Computed maximum shift of a host atom, defect formation energy and outward shift of the neighbours for point defects in crystals that contain aluminium

Using MACE, the maximum shift of a host atom, defect formation energy and outward shift of the neighbours of 8 point defects in crystals that contain aluminium were calculated with MACE-MPA-0. The results are tabulated below.

```
crystal     crystal structure                                                                 defect  max. shift of a host atom (Å)  defect formation energy (eV)  mean outward shift of neighbours (Å)
Al4SbAs2P                 R3m            As-on-Al antisite (next to 1 As and 3 Sb), cell of 32 atoms                          0.110                           1.2                                  0.07
AlInPt           half-Heusler                                    Al-on-Pt antisite, cell of 24 atoms                          0.176                           1.9                                  0.09
GaAlN2                   C222  Al vacancy, −1.5% biaxial strain in the (110) plane, cell of 31 atoms                          0.246                           8.5                                  0.25
La2AlCo2As               P4mm                                           Al vacancy, cell of 23 atoms                          0.156                           2.0                                 -0.02
Al2Cd3SnO8                 Cm                             Al vacancy (site 2 of 2), cell of 27 atoms                          0.341                          10.5                                  0.25
ScAl2GaN4                  Pm                             Al vacancy (site 2 of 2), cell of 31 atoms                          0.614                           6.8                                  0.45
TiTa4Al18W               Cmmm        Al vacancy (next to 8 Al, 2 Ta, 1 Ti and 1 W), cell of 47 atoms                          0.132                           2.0                                 -0.05
Al2GaIn3P6              P-4m2                              P vacancy (site 3 of 3), cell of 23 atoms                          0.359                           2.4                                 -0.19
```

In general, the maximum shift of a host atom is larger where the defect formation energy is higher. Not all crystals follow this pattern. For the Al vacancy in GaAlN2, the defect formation energy is 8.5 eV and thus higher than the 2.4 eV of the P vacancy in Al2GaIn3P6, while the maximum shift of a host atom of the Al vacancy in GaAlN2 (0.246 Å) is smaller than that of the P vacancy in Al2GaIn3P6 (0.359 Å). Another exception is found for the Al vacancy in Al2Cd3SnO8 and the Al vacancy in ScAl2GaN4. Although the Al vacancy in Al2Cd3SnO8 has the higher defect formation energy (10.5 eV against 6.8 eV), its maximum shift of a host atom of 0.341 Å is smaller than that of the Al vacancy in ScAl2GaN4 (0.614 Å). The defect formation energy ranges from 1.2 eV for the As-on-Al antisite in Al4SbAs2P to 10.5 eV for the Al vacancy in Al2Cd3SnO8. The defects are neutral, and their energies are given for atoms exchanged with the pure elements.